### Crystals of space group Cm that contain phosphorus: density and volume per atom

This table holds calculated density and volume per atom for 17 crystals of space group Cm that contain phosphorus. The method is r2SCAN, and the program is VASP 6.6.1. Mean atomic mass is given for reference. It is determined by the formula, not computed.

<table>
<tr><th>crystal</th><th>density (g/cm³)</th><th>mean atomic mass (u)</th><th>volume per atom (Å³)</th></tr>
<tr><td>AlB5P2N4</td><td>2.440</td><td>17</td><td>11.3</td></tr>
<tr><td>Ta3NbAsP3</td><td>10.297</td><td>100</td><td>16.2</td></tr>
<tr><td>Ga6AsP5</td><td>4.345</td><td>54</td><td>20.6</td></tr>
<tr><td>Al6AsP5</td><td>2.598</td><td>33</td><td>20.9</td></tr>
<tr><td>AlGa2In3P6</td><td>4.199</td><td>58</td><td>23.0</td></tr>
<tr><td>Al5InAs5P</td><td>3.898</td><td>55</td><td>23.3</td></tr>
<tr><td>Al3GaIn2As3P3</td><td>4.148</td><td>58</td><td>23.3</td></tr>
<tr><td>GaInAsP</td><td>4.993</td><td>73</td><td>24.1</td></tr>
<tr><td>AlGaIn2As3P</td><td>4.869</td><td>73</td><td>24.8</td></tr>
<tr><td>Al4InSb2P3</td><td>3.740</td><td>56</td><td>24.8</td></tr>
<tr><td>Ga2In2SbP3</td><td>4.832</td><td>73</td><td>25.1</td></tr>
<tr><td>Ga2InSbAsP</td><td>5.214</td><td>80</td><td>25.6</td></tr>
<tr><td>In6AsP5</td><td>4.859</td><td>77</td><td>26.2</td></tr>
<tr><td>AlIn6As5P2</td><td>5.102</td><td>82</td><td>26.8</td></tr>
<tr><td>AlIn5SbAs3P2</td><td>5.084</td><td>84</td><td>27.5</td></tr>
<tr><td>In5As4P</td><td>5.382</td><td>90</td><td>27.9</td></tr>
<tr><td>GaIn4Sb4P</td><td>5.460</td><td>105</td><td>31.8</td></tr>
</table>

- The volume per atom ranges from 11.3 Å³ for AlB5P2N4 up to 31.8 Å³ for GaIn4Sb4P.
- Crystals with a larger volume per atom mostly have a higher mean atomic mass too.
- Compare Al4InSb2P3 and Ta3NbAsP3. The volume per atom of Al4InSb2P3 is larger, 24.8 Å³ against 16.2 Å³, but its mean atomic mass is lower: 56 u against 100 u.